Table: lattice parameter a and formation energy of crystals of space group P4/mcc that contain silicon

Below are 14 crystals of space group P4/mcc that contain silicon. Their lattice parameter a and formation energy come from calculations with PBE, run in VASP.

| crystal | a (Å) | formation energy (eV/atom) |
|---|---|---|
| V4FeSi | 5.734 | -0.21 |
| MnW4Si | 5.995 | -0.02 |
| Ti4CoSi | 6.043 | -0.43 |
| Nb4FeSi | 6.162 | -0.31 |
| Nb4CoSi | 6.218 | -0.36 |
| Nb4MnSi | 6.240 | -0.24 |
| Ta4NiSi | 6.240 | -0.41 |
| Nb4NiSi | 6.251 | -0.37 |
| Nb4VSi | 6.280 | -0.14 |
| Nb4WSi | 6.372 | -0.06 |
| Hf4NiSi | 6.525 | -0.51 |
| Zr4CoSi | 6.527 | -0.48 |
| Hf4CrSi | 6.588 | -0.27 |
| Tm4CrSi | 7.127 | -0.12 |

The lattice parameter a and the formation energy show no clear relation in this table. Although Nb4NiSi and Nb4VSi agree closely in lattice parameter a (6.251 Å against 6.280 Å), they differ clearly in formation energy. The values are -0.37 eV/atom and -0.14 eV/atom. For the lattice parameter a, the two ends of the range are Tm4CrSi and V4FeSi. Tm4CrSi sits at the top with 7.127 Å, and V4FeSi sits at the bottom with 5.734 Å.